### Calculated surface energy and band gap of films with (11-20) faces

We report the surface energy and band gap of 7 films with (11-20) faces. The values were obtained from PBE calculations in the unnamed plane-wave code.

| crystal | crystal structure | film | surface energy (J/m²) | band gap (eV) |
|---|---|---|---|---|
| Si5Pb3(11-20) | R3m | 8.6 Å | 0.459 | 0.0 |
| Al2InN3(11-20) | P3m1 | 8.1 Å | 1.496 | 1.0 |
| KSbO3(11-20) | R-3 | 5.5 Å | 0.524 | 2.4 |
| TiWCN(11-20) | P3m1 | 5.8 Å | 2.984 | 0.0 |
| Si3SnC2(11-20) | P3m1 | 7.0 Å | 0.631 | 0.0 |
| InB3Sb2P2(11-20) | R3m | 5.6 Å | 0.671 | 0.0 |
| MgZnO2(11-20) | P3m1 | 8.2 Å | 1.099 | 2.1 |

The highest surface energy in the table belongs to TiWCN(11-20), at 2.984 J/m², and the lowest surface energy to Si5Pb3(11-20), at 0.459 J/m². The band gap does not follow the surface energy in any clear way here.